For 11 films with (001) faces, the table gives the ionisation energy and electron affinity. These are calculated values, obtained with HSE06@PBE in GPAW. The structures used here come from an earlier relaxation with PBEsol.

```
crystal           crystal structure                    film  ionisation energy (eV)  electron affinity (eV)
SnS2(001)                     Fd-3m                   5.2 Å                     6.6                   4.298
Ca3Mo3Se4O8(001)                  –  8 Å, Se at the surface                     6.2                   4.114
BiSeCl(001)                    Pnma                  11.2 Å                     6.4                   3.974
InSe(001)                      Pnnm                   8.3 Å                     5.7                   3.937
BiPO4(001)                     Cmcm                   3.6 Å                     8.1                   3.601
Si3Ge2(001)                    C2/m        16.0 Å, H-capped                     5.0                   3.474
SiGe(001)                      C2/c        11.1 Å, H-capped                     5.1                   3.388
MgS(001)                  rock salt                   5.2 Å                     6.5                   2.115
Li2HIO(001)                    Pnma                   9.7 Å                     6.5                   1.698
BaLa2ZrO6(001)               P2_1/c                   6.0 Å                     5.9                   1.629
CsCl(001)                 rock salt                   3.4 Å                     6.7                   1.046
```

Knowing the electron affinity of a crystal here tells you little about its ionisation energy. The ionisation energy is highest for BiPO4(001), with 8.1 eV, and lowest for Si3Ge2(001), with 5.0 eV.